# Table of product of resistivity and mean free path and lattice parameter a for crystals of space group F-43m

All values in the table were calculated with PBEsol in the unnamed plane-wave code and give the product of resistivity and mean free path and lattice parameter a of 13 crystals of space group F-43m.

| crystal | resistivity × mean free path (×10⁻¹⁶ Ω m²) | a (Å) |
|---|---|---|
| TaVRuW | 20.8 | 6.19 |
| TiTaIrMo | 18.7 | 6.27 |
| TiAlCuW | 18.4 | 6.13 |
| ZrZnNi4 | 17.5 | 6.68 |
| TiCu4Ir | 11.2 | 6.66 |
| CoCuAgMo | 11.0 | 5.96 |
| TiAlCuIr | 10.5 | 6.04 |
| TaRuWMo | 9.2 | 6.27 |
| AlCuWMo | 9.2 | 6.13 |
| InCu4Ag | 9.2 | 6.93 |
| TiNbRuMo | 7.4 | 6.25 |
| AlNiCu2 | 6.7 | 5.70 |
| NbVMo2 | 6.3 | 6.24 |

The product of resistivity and mean free path and the lattice parameter a show no clear relation in this table. TaVRuW has the largest product of resistivity and mean free path in the table (20.8 ×10⁻¹⁶ Ω m²), and NbVMo2 has the smallest product of resistivity and mean free path (6.3 ×10⁻¹⁶ Ω m²).